**Table of band gaps for crystals that contain gallium**

8 crystals that contain gallium were calculated with PBE in FLEUR MaX-R8.1. The table gives their band gaps. Unlike the other columns, mean atomic mass follows directly from the formula.

| crystal | band gap (eV) | mean atomic mass (u) |
|---|---|---|
| YGa2BiO6 (R3) | 2.81 | 53 |
| Ga2O3 (Ia-3) | 2.22 | 37 |
| Ga2In3P5 (I-4m2) | 0.71 | 64 |
| GaBPN (P3m1) | 0.43 | 31 |
| Ga3In2N5 (R-3m) | 0.34 | 51 |
| GaInSb2 (Pmn2_1) | 0.00 | 107 |
| Ga2Pt (antifluorite) | 0.00 | 112 |
| GaHg3 (P6_3/mmc) | 0.00 | 168 |

- Crystals with a higher mean atomic mass mostly have a smaller band gap.
- The trend breaks for YGa2BiO6 and GaBPN. Although the mean atomic mass of YGa2BiO6 is higher, at 53 u against 31 u, its band gap of 2.81 eV is larger than the 0.43 eV of GaBPN.
- Ga2In3P5 is another exception. Its mean atomic mass is higher than that of Ga3In2N5 (64 u against 51 u), yet its band gap is larger than that of Ga3In2N5 (0.71 eV against 0.34 eV).

The band gaps here come from PBE, which usually gives values smaller than those measured.